# Reading a table of ionisation energy and band gap for films that contain nitrogen

Here we look at 10 films that contain nitrogen. For each one, the ionisation energy and band gap were computed with revTPSS, using VASP 6.6.1, and the results are collected in the table. Before these calculations, the crystal structures had been relaxed with a different method, r2SCAN.

| crystal | crystal structure | film | ionisation energy (eV) | band gap (eV) |
|---|---|---|---|---|
| CsCSN(100) | Pnma | 4.0 Å | 5.879 | 4.560 |
| LiSi2N3(110) | Cmc2_1 | 4.6 Å | 5.179 | 3.412 |
| KNO3(11-20) | R3m | 11.0 Å | 6.077 | 3.328 |
| AlN(10-10) | wurtzite | 8.1 Å | 5.595 | 2.702 |
| NaNO2(110) | Imm2 | 15.2 Å | 5.733 | 2.681 |
| NaTaN2(11-20) | R-3m | 9.3 Å | 3.766 | 1.620 |
| ScAl2InN4(11-20) | P3m1 | 8.3 Å | 4.685 | 1.540 |
| Si3As3N(0001) | P6_3/m | 9.6 Å | 5.265 | 1.228 |
| Sc3AlInN5(010) | Imm2 | 6.7 Å | 3.883 | 0.959 |
| YScInN3(110) | I4mm | 9.4 Å | 3.615 | 0.942 |

The largest band gap belongs to CsCSN(100) (4.560 eV), the smallest to YScInN3(110) (0.942 eV). There is a tendency here, though not a strict law. A higher ionisation energy generally goes with a larger band gap. Not every pair follows this rule. NaNO2(110) has a higher ionisation energy than LiSi2N3(110) (5.733 eV against 5.179 eV), yet its band gap is smaller: 2.681 eV against 3.412 eV. We can also point to Si3As3N(0001) and NaTaN2(11-20) as an exception. The values of ionisation energy are 5.265 eV and 3.766 eV, so Si3As3N(0001) has the higher ionisation energy. Its band gap, though, is smaller than that of NaTaN2(11-20), with 1.228 eV against 1.620 eV. The 3 crystals that contain indium have a mean band gap of 1.147 eV. For the others the mean is 2.790 eV.